Listed below are maximum gap near the Fermi level, change in volume per atom and distance to the site's neighbours for 6 point defects in crystals that contain phosphorus. None of the values is measured, since all come from r2SCAN+rVV10 calculations in VASP 6.6.1.

```json
[
  {"crystal": "GaB3P2N2", "crystal structure": "Cm", "defect": "S-doped, cell of 32 atoms", "max. gap near the Fermi level (eV)": 0.7, "change in volume (%)": 0.051, "mean distance to neighbours (Å)": 1.9093},
  {"crystal": "BP", "crystal structure": "R3m", "defect": "Si-doped, cell of 50 atoms", "max. gap near the Fermi level (eV)": 0.6, "change in volume (%)": -0.606, "mean distance to neighbours (Å)": 1.9192},
  {"crystal": "AlInSbP", "crystal structure": "R3m", "defect": "25% Be", "max. gap near the Fermi level (eV)": 0.6, "change in volume (%)": -3.439, "mean distance to neighbours (Å)": 2.3968},
  {"crystal": "In3AgP2Te2", "crystal structure": "P-4m2", "defect": "25% Ge", "max. gap near the Fermi level (eV)": 0.4, "change in volume (%)": 1.062, "mean distance to neighbours (Å)": 2.5923},
  {"crystal": "MnPS3", "crystal structure": "C2/m", "defect": "Sn-doped, cell of 30 atoms", "max. gap near the Fermi level (eV)": 1.3, "change in volume (%)": 3.771, "mean distance to neighbours (Å)": 2.8467},
  {"crystal": "SnPS3", "crystal structure": "Pc", "defect": "25% Al", "max. gap near the Fermi level (eV)": 1.0, "change in volume (%)": 2.422, "mean distance to neighbours (Å)": 2.9529}
]
```

The distance to the site's neighbours ranges from 1.9093 Å for S-doped GaB3P2N2 to 2.9529 Å for SnPS3 with 25% Al. The data show a tendency for the change in volume per atom and the distance to the site's neighbours to move together. A crystal with a larger change in volume per atom mostly has a larger distance to the site's neighbours. S-doped GaB3P2N2 runs against this tendency when compared with AlInSbP with 25% Be. Its change in volume per atom is larger, with 0.051 % as opposed to -3.439 %. Its distance to the site's neighbours, however, is smaller, with 1.9093 Å as opposed to 2.3968 Å.